**Calculated defect formation energy and maximum shift of a host atom of caesium vacancies**

The table below lists the defect formation energy and maximum shift of a host atom of 9 caesium vacancies, as calculated with PBEsol in VASP 6.6.1.

| crystal | crystal structure | defect | defect formation energy (eV) | max. shift of a host atom (Å) |
|---|---|---|---|---|
| Cs2InAgCl6 | Fm-3m | Cs vacancy, cell of 29 atoms | 4.813 | 0.105 |
| Cs2Se | Pnma | Cs vacancy (3-fold site), cell of 23 atoms | 2.376 | 0.430 |
| Cs5Br2Cl3 | Cmmm | Cs vacancy (site 2 of 3), cell of 29 atoms | 4.569 | 0.276 |
| Cs2SnBr6 | Fm-3m | Cs vacancy, cell of 35 atoms | 5.012 | 0.041 |
| CsTlICl | P4mm | Cs vacancy, cell of 31 atoms | 3.596 | 0.254 |
| CsSi | Cmcm | Cs vacancy, cell of 35 atoms | 1.100 | 0.278 |
| Cs2HfF6 | P-3m1 | Cs vacancy, cell of 26 atoms | 7.149 | 0.179 |
| CsKH2F4 | I422 | Cs vacancy, +1.6% biaxial strain in the (001) plane, cell of 31 atoms | 6.344 | 1.271 |
| CsCu4S3 | P4/mmm | Cs vacancy, cell of 31 atoms | 2.330 | 0.032 |

The data do not show any evident connection between the maximum shift of a host atom and the defect formation energy. The Cs vacancy in Cs5Br2Cl3 and the Cs vacancy in CsSi show that a similar maximum shift of a host atom need not imply a similar defect formation energy: their maximum shifts of a host atom are 0.276 Å and 0.278 Å, their defect formation energies 4.569 eV and 1.100 eV.

The defects are neutral, and their energies refer to atoms exchanged with the pure elements.